### Crystals of space group C2/m and their calculated band gaps

Using GPAW 26.7.0 at the PBEsol level, the band gaps were computed for 11 crystals of space group C2/m, and the table below reports them. The geometries entering the workflow had already been relaxed using PBE, not the method of the property calculations. The mean atomic mass is not a calculated result. It follows directly from the chemical formula.

```
crystal     mean atomic mass (u)  band gap (eV)
Na3HF2                        18            4.0
MnPbS2                        82            0.3
ZrHf2SnS8                     69            0.0
HfSnO4                        60            2.5
Li2Al3AuO6                    32            2.3
CoNiCu4Sn2                    76            0.0
Cd2As2O7                      44            1.5
TaAs2                        110            0.0
Ta3NbC4                       85            0.0
GeSn3O8                       46            0.6
Na2CoPbO4                     47            0.0
```

As a broad tendency, the crystals with a higher mean atomic mass are the ones with a smaller band gap, though not in every case. Not every pair fits the tendency. The mean atomic mass of MnPbS2 (82 u) is higher than that of Na2CoPbO4 (47 u), but the band gap of MnPbS2, 0.3 eV, is larger than the 0.0 eV found for Na2CoPbO4.